# Crystals of two elements: volume per atom and bulk modulus

What follows are the calculated volume per atom and bulk modulus of 15 crystals of two elements. The method was AM05, and the program was SIESTA.

| crystal | structure | volume per atom (Å³) | bulk modulus (GPa) |
|---|---|---|---|
| VN | rock salt | 8.51 | 338.0 |
| HfAu | CsCl type | 18.84 | 166.3 |
| LiAu | CsCl type | 14.38 | 72.6 |
| NiO | R-3m | 8.73 | 224.2 |
| GeO2 | rutile | 9.70 | 209.2 |
| TaB | rock salt | 11.81 | 272.0 |
| InSb | zinc blende | 35.42 | 41.7 |
| KI | rock salt | 45.31 | 10.3 |
| InN | rock salt | 12.82 | 167.2 |
| MoN2 | P6_3/mmc | 9.34 | 349.9 |
| La2O3 | P-3m1 | 16.18 | 120.1 |
| WN | WC type | 10.10 | 413.5 |
| KH | rock salt | 23.11 | 13.2 |
| SrLa | WC type | 41.96 | 22.3 |
| CdS | wurtzite | 25.33 | 56.4 |

There is a clear tendency here. The volume per atom is usually smaller when the bulk modulus is higher. WN and NiO go against this tendency. WN has the higher bulk modulus, 413.5 GPa against 224.2 GPa. Yet its volume per atom is larger, 10.10 Å³ against 8.73 Å³. A similar case involves HfAu and LiAu. Here HfAu has the higher bulk modulus of the two, 166.3 GPa compared with 72.6 GPa. But its volume per atom, 18.84 Å³, is larger than the 14.38 Å³ found for LiAu. At the top of the bulk modulus scale sits WN, with 413.5 GPa. At the bottom sits KI, with 10.3 GPa. The mean bulk modulus comes to 317.1 GPa for the 4 crystals that contain nitrogen. It comes to 109.8 GPa for all the others.